The table below lists the bulk modulus, minimum optical phonon frequency, longitudinal speed of sound and Poisson's ratio of 10 crystals that contain aluminium. All values were calculated with PET-OMat-S in UPET 0.3.1.

\begin{tabular}{lrrrr}
\hline
crystal & bulk modulus (GPa) & min. optical phonon at Γ (cm⁻¹) & longitudinal speed of sound (km/s) & Poisson's ratio \\
\hline
Al5GaAs3P3 (Cm) & 73 & 63 & 6.31 & 0.253 \\
Al6Ni2Ru (P-3m1) & 113 & 78 & 6.01 & 0.357 \\
Al3Ga2As3N2 (Cm) & 86 & 81 & 5.93 & 0.249 \\
Nb3Al3Ru2 (Pmm2) & 172 & 43 & 5.92 & 0.334 \\
AlCd2O4 (spinel) & 130 & 65 & 5.43 & 0.388 \\
Al2CoPt (Pmc2\_1) & 148 & 71 & 4.88 & 0.342 \\
Al2NiAg (P-6m2) & 96 & 69 & 4.88 & 0.319 \\
AlB3Bi2As2 (Cm) & 76 & 49 & 4.56 & 0.252 \\
AlTlAsP (Pmn2\_1) & 57 & 17 & 4.10 & 0.298 \\
AlIn4Sb4As (Imm2) & 41 & 34 & 3.65 & 0.283 \\
\hline
\end{tabular}

In general, the Poisson's ratio rises with the bulk modulus, though not in every case. The tendency does not hold for Al3Ga2As3N2 and AlTlAsP. Of the two, Al3Ga2As3N2 has the higher bulk modulus, at 86 GPa compared with 57 GPa. Its Poisson's ratio, however, is lower: 0.249 compared with 0.298. The Poisson's ratio ranges from 0.249 for Al3Ga2As3N2 to 0.388 for AlCd2O4.